# Values of density and shear modulus for crystals of space group Cm that contain phosphorus

Here 12 crystals of space group Cm that contain phosphorus are listed with density and shear modulus. These values were calculated in tblite 0.8.0 with GFN1-xTB.

| crystal | density (g/cm³) | shear modulus (GPa) |
|---|---|---|
| B6AsP5 | 3.36 | 133.83 |
| Ga8SbAsP6 | 4.17 | 34.24 |
| Al6SbAs4P | 3.85 | 27.76 |
| Al2Ga2InP5 | 3.41 | 36.32 |
| Al4Ga2InAs6P | 4.42 | 26.95 |
| Al2InAsP2 | 3.70 | 27.81 |
| Al2Ga2InAs4P | 4.61 | 27.20 |
| Al6GaInAs2P6 | 3.20 | 32.79 |
| Al5As4P | 3.58 | 30.00 |
| Al5AsP3N | 2.71 | 35.85 |
| Ga4SbAs2P | 4.87 | 29.13 |
| Al2Ga2SbAs2P | 4.39 | 28.05 |

A higher shear modulus mostly goes with a lower density. This is a tendency, not a strict rule. The tendency fails for Ga4SbAs2P and Al6SbAs4P. The shear modulus is 29.13 GPa for Ga4SbAs2P and 27.76 GPa for Al6SbAs4P. The density is 4.87 g/cm³ for Ga4SbAs2P and 3.85 g/cm³ for Al6SbAs4P, so that of Ga4SbAs2P is higher. Of the crystals in the table, Ga4SbAs2P has the highest density, at 4.87 g/cm³. The lowest density belongs to Al5AsP3N, at 2.71 g/cm³. The mean density is 4.15 g/cm³ for crystals that contain gallium. There are 7 of them. The remaining crystals average 3.44 g/cm³.